Films with (11-20) faces, with computed electron affinity, ionisation energy and minimum direct gap

The table below lists the electron affinity, ionisation energy and minimum direct gap of 6 films with (11-20) faces, as calculated with PBEsol+D3 in SIESTA. Before the values were computed, the structures were relaxed with r2SCAN.

| crystal | crystal structure | film | electron affinity (eV) | ionisation energy (eV) | minimum direct gap (eV) |
|---|---|---|---|---|---|
| GaInAs2(11-20) | R3m | 10.4 Å | 3.98 | 4.9 | 0.90 |
| In2AsP(11-20) | R3m | 10.6 Å | 4.04 | 5.0 | 0.94 |
| MgCdAsCl(11-20) | P3m1 | 4.4 Å | 3.97 | 5.4 | 1.57 |
| Mg2Cd3Te5(11-20) | R3m | 4.6 Å | 3.12 | 5.7 | 2.55 |
| Zn3Hg2SeS4(11-20) | R3m | 4.0 Å | 3.58 | 5.9 | 2.32 |
| KBrO3(11-20) | R3m | 11.8 Å | 2.41 | 6.4 | 4.01 |

Crystals with a larger electron affinity are generally found to have a smaller minimum direct gap, although the trend is not followed in every case. The trend does not hold for In2AsP(11-20) and GaInAs2(11-20): although In2AsP(11-20) has the larger electron affinity of the two (4.04 eV against 3.98 eV), its minimum direct gap of 0.94 eV is larger than the 0.90 eV of GaInAs2(11-20). The electron affinity ranges from 2.41 eV for KBrO3(11-20) to 4.04 eV for In2AsP(11-20).